Lanthanum vacancies and their computed maximum shift of a host atom and defect formation energy

Here we have 6 lanthanum vacancies. Their maximum shift of a host atom and defect formation energy were computed with SevenNet-0, using SevenNet.

<table>
<tr><th>crystal</th><th>crystal structure</th><th>defect</th><th>max. shift of a host atom (Å)</th><th>defect formation energy (eV)</th></tr>
<tr><td>LaTaSi2O8</td><td>I-4m2</td><td>La vacancy, cell of 47 atoms</td><td>0.3</td><td>12.531</td></tr>
<tr><td>LaGaO3</td><td>Imma</td><td>La vacancy, cell of 29 atoms</td><td>0.3</td><td>12.247</td></tr>
<tr><td>LaAlO3</td><td>I4/mcm</td><td>La vacancy, cell of 39 atoms</td><td>0.2</td><td>11.600</td></tr>
<tr><td>LaCuO2</td><td>R-3m</td><td>La vacancy, cell of 31 atoms</td><td>0.3</td><td>10.376</td></tr>
<tr><td>RbLaS2</td><td>R-3m</td><td>La vacancy, cell of 27 atoms</td><td>0.4</td><td>7.806</td></tr>
<tr><td>La2C2IBr</td><td>–</td><td>La vacancy (5-fold site), sheet, cell of 23 atoms</td><td>0.5</td><td>3.134</td></tr>
</table>

As a rule, crystals with a higher defect formation energy here have a smaller maximum shift of a host atom, though not every pair follows it. Look at the La vacancy in LaTaSi2O8 and the La vacancy in LaAlO3 to see that the rule is not strict: the La vacancy in LaTaSi2O8 has a higher defect formation energy (12.531 eV against 11.600 eV), but a larger maximum shift of a host atom (0.3 Å against 0.2 Å). Looking at the defect formation energy, the La vacancy in LaTaSi2O8 sits at the top with 12.531 eV, while the La vacancy in La2C2IBr is at the bottom with 3.134 eV. The defect energies assume atoms are exchanged with the pure elements, and the defects carry no charge.